# Crystals of two elements: calculated Drude plasma energy and basal-plane product of resistivity and mean free path

This table gathers calculated values of Drude plasma energy and basal-plane product of resistivity and mean free path for 10 crystals of two elements. The calculations used revPBE and were run in SIESTA. Mean atomic masses are taken from the chemical formulas rather than from the calculations.

```
crystal,structure,Drude plasma energy (eV),mean atomic mass (u),basal-plane product of resistivity and mean free path (×10⁻¹⁶ Ω m²)
LiAs,P4/mmm,8.99,40.93,6.800
AlCu,R-3m,8.28,45.26,6.962
LiBi,P4/mmm,8.16,107.96,8.815
CuIr,P4/mmm,7.28,127.88,3.988
LiMg,P4/mmm,6.97,15.62,10.037
NiMo,P4/mmm,6.58,77.32,5.031
MoC,WC type,4.13,53.98,15.714
MoGe,WC type,3.22,84.29,25.787
WC,WC type,3.08,97.93,26.392
Ca2N,R-3m,2.75,31.39,22.487
```

In this set, the Drude plasma energy spans 2.75 eV (Ca2N) to 8.99 eV (LiAs). The basal-plane product of resistivity and mean free path and the Drude plasma energy broadly move in opposite directions: where the basal-plane product of resistivity and mean free path is larger, the Drude plasma energy is mostly lower. Compare LiBi and NiMo: the basal-plane product of resistivity and mean free path is larger for LiBi (8.815 ×10⁻¹⁶ Ω m² against 5.031 ×10⁻¹⁶ Ω m²), while the Drude plasma energy of LiBi is higher (8.16 eV against 6.58 eV). We see the same departure for LiAs compared with CuIr. The basal-plane product of resistivity and mean free path is larger for LiAs (6.800 ×10⁻¹⁶ Ω m² against 3.988 ×10⁻¹⁶ Ω m²), yet the Drude plasma energy is higher for LiAs (8.99 eV against 7.28 eV). The mean Drude plasma energy comes to 8.04 eV across the 3 crystals that contain lithium, and to 5.05 eV across the others.